# Calculated density, Fermi velocity, density of states near the Fermi level and mean nearest-neighbour distance for crystals of space group P-3m1

Below are calculated values of the density, Fermi velocity, density of states near the Fermi level and mean nearest-neighbour distance for 10 crystals of space group P-3m1. The method throughout was PBE, run in Quantum ESPRESSO.

\begin{tabular}{lrrrr}
\hline
crystal & density (g/cm³) & mean Fermi velocity (×10⁵ m/s) & DOS within 0.2 eV of the Fermi level (states/eV per atom) & mean nearest-neighbour distance (Å) \\
\hline
FePt2 & 16.8 & 5.014 & 0.77 & 2.648 \\
TaCrN2 & 11.1 & 2.853 & 0.62 & 2.118 \\
NiCu2Ag & 9.2 & 5.041 & 0.58 & 2.547 \\
ZnPtSe2 & 8.8 & 5.119 & 0.52 & 2.660 \\
Hf2PC & 10.9 & 3.377 & 0.51 & 2.416 \\
VMoN2 & 7.8 & 4.806 & 0.49 & 2.098 \\
LiAgSn2 & 6.3 & 9.468 & 0.38 & 2.777 \\
InAuSn2 & 8.3 & 9.222 & 0.37 & 2.929 \\
InAg2Au & 11.4 & 10.511 & 0.31 & 2.916 \\
TiMoN2 & 7.2 & 3.586 & 0.29 & 2.146 \\
\hline
\end{tabular}

Mean nearest-neighbour distance runs from 2.098 Å for VMoN2 up to 2.929 Å for InAuSn2. On the whole, crystals with a higher Fermi velocity also have a larger mean nearest-neighbour distance. The tendency is not without exceptions. Compare VMoN2 and Hf2PC. Although VMoN2 has the higher Fermi velocity (4.806 ×10⁵ m/s, with 3.377 ×10⁵ m/s for Hf2PC), its mean nearest-neighbour distance is smaller, at 2.098 Å against 2.416 Å.